## Volume per atom and lattice parameter b in a set of crystals of space group F222

To get a feel for how such data can be read, we start from a table of 16 crystals of space group F222. Their volume per atom and lattice parameter b were calculated with PBEsol in Quantum ESPRESSO. The values of mean atomic mass are not outcomes of the calculations but follow from the formula of each crystal.

```
crystal	mean atomic mass (u)	volume per atom (Å³)	b (Å)
TiVSi4	35.2	13.1	8.0397
Mn4ZnCdO8	37.5	11.2	8.1688
TiSiGe	49.5	14.6	8.3504
HfTiSi4	56.4	14.9	8.3806
TiNbSi2Ge2	57.0	14.9	8.4297
ScVAl2Sb2	65.6	18.6	9.0488
HfCoNiSi2	70.5	13.1	9.6214
HfTiSi2Ge2	71.3	15.6	8.5424
TiWSi2Ge2	72.2	14.3	8.3732
Zn2CuAuSi2	74.6	15.0	7.8730
HfVAl2Sb2	87.8	18.4	9.0175
GeSn	95.7	22.6	7.6170
AlIn2Sb2As	95.8	23.9	7.8319
GeSn5	111.0	25.5	8.0688
CuAuHg2Si2	119.6	17.5	8.3293
SnPb	163.0	29.1	8.4505
```

There is a clear trend between the mean atomic mass and the volume per atom. On the whole, the crystals with a higher mean atomic mass also show a larger volume per atom. An exception can be found in Zn2CuAuSi2 and ScVAl2Sb2. With 74.6 u, Zn2CuAuSi2 has a higher mean atomic mass than ScVAl2Sb2 with 65.6 u, yet its volume per atom (15.0 Å³) is smaller than the volume per atom of ScVAl2Sb2 (18.6 Å³). The tendency also fails for HfCoNiSi2 compared with HfTiSi4. Here HfCoNiSi2 is the crystal with the higher mean atomic mass (70.5 u versus 56.4 u), and still its volume per atom is smaller, since it comes to 13.1 Å³, whereas HfTiSi4 has 14.9 Å³. Reading down the column, we find that the volume per atom is largest for SnPb, at 29.1 Å³, and smallest for Mn4ZnCdO8, at 11.2 Å³. Among the crystals listed, 3 contain tin. Their volume per atom averages 25.7 Å³, compared with 15.8 Å³ for the others.